## Crystals that contain selenium and their calculated minimum direct gap and Young's modulus

Listed here are 11 crystals that contain selenium with their minimum direct gap and Young's modulus, calculated at the optB88-vdW level using CP2K.

| crystal | minimum direct gap (eV) | Young's modulus (GPa) |
|---|---|---|
| LiTaSe2 (P6_3/mmc) | 1.38 | 122.6 |
| WMoSe2S2 (P3m1) | 1.33 | 87.2 |
| ZrSe2 (CdI2 type) | 1.10 | 54.5 |
| HfSnSe4 (P-3m1) | 0.97 | 49.2 |
| HfPtSe2S2 (Pm) | 0.77 | 56.1 |
| Zn3HgSeS3 (P3m1) | 0.56 | 60.7 |
| RuSe2 (Pa-3) | 0.54 | 220.6 |
| Sn3Se5S (P3m1) | 0.49 | 44.9 |
| BiSbTeSe2 (R3m) | 0.38 | 51.1 |
| Bi2Te2Se (R-3m) | 0.20 | 45.2 |
| InSe (P6_3/mmc) | 0.18 | 33.2 |

At 220.6 GPa, the Young's modulus of RuSe2 is the highest in the set. The lowest Young's modulus belongs to InSe, with 33.2 GPa. Where one crystal has a higher Young's modulus than another, its minimum direct gap is in most cases larger too. Compared with ZrSe2, RuSe2 has a higher Young's modulus, 220.6 GPa against 54.5 GPa. Its minimum direct gap, however, is smaller: 0.54 eV for RuSe2 and 1.10 eV for ZrSe2.